# Notes on films with (100) faces: surface energy, mean nearest-neighbour distance and electron affinity

Here are 8 films with (100) faces. For each one we give the surface energy, mean nearest-neighbour distance and electron affinity, calculated with r2SCAN in VASP.

| crystal | crystal structure | film | surface energy (J/m²) | mean nearest-neighbour distance (Å) | electron affinity (eV) |
|---|---|---|---|---|---|
| CsCrCl3(100) | C2/m | 6.2 Å | 0.137 | 2.6212 | 2.69 |
| ZrGeO4(100) | Cmmm | 13.1 Å | 1.023 | 1.9069 | 6.47 |
| AlInP2(100) | P-4m2 | 18.0 Å | 0.849 | 2.4260 | 4.16 |
| SnPb2Te2Se(100) | Imm2 | 8.9 Å | 0.246 | 2.9072 | 3.77 |
| TiSi(100) | Pnma | 6.5 Å | 2.427 | 2.4356 | 2.91 |
| BaZrS3(100) | Pnma | 7.1 Å | 0.542 | 2.5679 | 4.22 |
| Cs2PdI6(100) | I4/mmm | 8.9 Å | 0.126 | 2.9707 | 5.06 |
| Al2AsP(100) | Pmn2_1 | 3.9 Å | 0.726 | 2.3157 | 3.62 |

- Crystals with a higher surface energy tend to have a smaller mean nearest-neighbour distance.
- The tendency does not always hold. For TiSi(100) the surface energy is 2.427 J/m², for Al2AsP(100) it is 0.726 J/m². The mean nearest-neighbour distance of TiSi(100) is 2.4356 Å, which is larger than the 2.3157 Å of Al2AsP(100).
- Of all crystals here, Cs2PdI6(100) has the largest mean nearest-neighbour distance: 2.9707 Å. ZrGeO4(100) has the smallest mean nearest-neighbour distance: 1.9069 Å.